For 13 crystals that contain silicon, the effective electron mass, shear modulus and mean nearest-neighbour distance given below were calculated with PBE in CP2K.

```
crystal        structure  electron mass (mₑ)  shear modulus (GPa)  mean nearest-neighbour distance (Å)
HfSiGeSnO8          Cmm2                 0.3                  113                               1.8860
YTaSi2O8           I-4m2                 2.0                   94                               1.7307
SiGe         zinc blende                 0.3                   56                               2.4304
TiSi2SnO8           Immm                 1.6                  128                               1.8499
SiGeSn2O8           Immm                 0.2                  104                               1.8867
HfSi2SnO8          I-4m2                 0.4                   91                               1.7248
SiGeO4             F-43m                 0.5                   41                               1.6344
SnSiO4             I-4m2                 0.3                   67                               1.8481
LaYSi2O7              C2                 0.6                   46                               1.7674
ZrSi2GeO8           P2/m                 0.6                  137                               1.8494
HfSiGeSnO8          Pmmm                 0.3                  102                               1.9512
HfSi2SnO8           Immm                 0.3                  123                               1.8583
HfPtSi      half-Heusler                 1.0                   70                               2.6366
```

The shear modulus and the mean nearest-neighbour distance show no clear relation in this table. Not all of these crystals need be realizable, since calculations of this kind do not address synthesis, and some exist only on paper.